The band gap, ionisation energy and electron affinity given here for 12 films that contain arsenic come from SCAN calculations in GPAW 26.7.0. The crystal structures were relaxed beforehand with PBE.

| crystal | crystal structure | film | band gap (eV) | ionisation energy (eV) | electron affinity (eV) |
|---|---|---|---|---|---|
| Al6As5P(10-10) | P31m | 18.1 Å | 1.8 | 5.610 | 3.8 |
| Al3GaAs3P(010) | Cm | 10.0 Å | 1.1 | 5.580 | 4.5 |
| Ga3AsP2(010) | Imm2 | 11.8 Å | 1.2 | 5.385 | 4.2 |
| AlAs(110) | zinc blende | 6.1 Å | 0.5 | 5.594 | 5.1 |
| AlGa2As2P(11-20) | P3m1 | 6.0 Å | 0.6 | 5.504 | 4.9 |
| GaIn2SbAs2(010) | Imm2 | 6.5 Å | 0.4 | 4.679 | 4.2 |
| Ga4In2SbAsP4(100) | – | 8 Å, Sb at the surface | 1.4 | 5.190 | 3.8 |
| In3SbAs2(110) | – | 13 Å, Sb at the surface | 0.4 | 4.660 | 4.3 |
| Ga3AlAs4(010) | Cm | 4.1 Å | 2.1 | 5.805 | 3.7 |
| Ga2AsP(100) | C2/m | 13.1 Å | 0.3 | 4.783 | 4.4 |
| InAs(110) | – | 13 Å, As at the surface | 0.7 | 5.053 | 4.4 |
| GaAs(110) | zinc blende | 8.1 Å | 1.3 | 5.195 | 3.9 |

AlAs(110) has the largest electron affinity in the table (5.1 eV), Ga3AlAs4(010) the smallest electron affinity (3.7 eV). The band gap mostly falls as the electron affinity rises, being smaller in crystals whose electron affinity is larger. The tendency fails for Al3GaAs3P(010) compared with GaIn2SbAs2(010): electron affinity 4.5 eV against 4.2 eV, yet band gap 1.1 eV against 0.4 eV, so its band gap is larger despite its larger electron affinity.